## Point defects in crystals that contain aluminium and their maximum gap near the Fermi level, change in volume per atom and distance to the site's neighbours

The calculations cover 17 point defects in crystals that contain aluminium. They were run with LDA in VASP. The table collects the resulting maximum gap near the Fermi level, change in volume per atom and distance to the site's neighbours.

| crystal | crystal structure | defect | max. gap near the Fermi level (eV) | change in volume (%) | mean distance to neighbours (Å) |
|---|---|---|---|---|---|
| AlSb | wurtzite | Te-doped, +2.25% biaxial strain in the (0001) plane, cell of 36 atoms | 0.448 | −0.8 | 2.7622 |
| AlIn3As3P | R3m | 8.33% Mg | 0.359 | −0.5 | 2.5222 |
| ScAlInN3 | P3m1 | O-doped, cell of 24 atoms | 1.694 | −0.1 | 2.2033 |
| Al3GaSb4 | P-4m2 | Sn-doped, cell of 32 atoms | 0.639 | 0.0 | 2.6173 |
| GaAlP2 | Cm | Ge-doped, cell of 32 atoms | 1.193 | 0.1 | 2.3639 |
| GaAlAs2 | R3m | Ge-doped, cell of 28 atoms | 0.712 | 0.2 | 2.4100 |
| AlGa4P5 | R3m | 6.67% Si | 0.991 | 0.5 | 2.3512 |
| GaAl3N4 | P3m1 | C-doped, cell of 32 atoms | 3.006 | 1.2 | 1.9427 |
| Al3Ga3As5P | P3m1 | Te-doped, cell of 48 atoms | 0.933 | 1.4 | 2.6496 |
| AlAs | wurtzite | Sn-doped, cell of 36 atoms | 1.251 | 1.5 | 2.5866 |
| Al2InN3 | Cmc2_1 | Mg-doped, cell of 24 atoms | 2.094 | 1.8 | 2.0423 |
| Al5Ga3N8 | Cm | 12.5% C | 2.121 | 2.0 | 1.9715 |
| Al3AsP2 | Imm2 | Pb-doped, cell of 30 atoms | 1.143 | 2.5 | 2.6781 |
| ScAl2GaO6 | R3 | Sn-doped, cell of 40 atoms | 3.371 | 2.7 | 2.1869 |
| Al2O3 | C2/m | Zr-doped, cell of 30 atoms | 3.980 | 2.9 | 2.0256 |
| AlN | wurtzite | S-doped, cell of 36 atoms | 3.968 | 4.0 | 2.2435 |
| Al5GaN6 | Cm | 10% Sn | 2.764 | 4.3 | 2.1240 |

A larger change in volume per atom usually means a larger maximum gap near the Fermi level in this table. The link is a tendency, not an exact one. Te-doped Al3Ga3As5P and O-doped ScAlInN3 do not fit the tendency. Te-doped Al3Ga3As5P has a larger change in volume per atom (1.4 %, against −0.1 % for O-doped ScAlInN3). Its maximum gap near the Fermi level is smaller all the same (0.933 eV, against 1.694 eV). Al5GaN6 with 10% Sn has the largest change in volume per atom here, 4.3 %. Te-doped AlSb has the smallest, −0.8 %.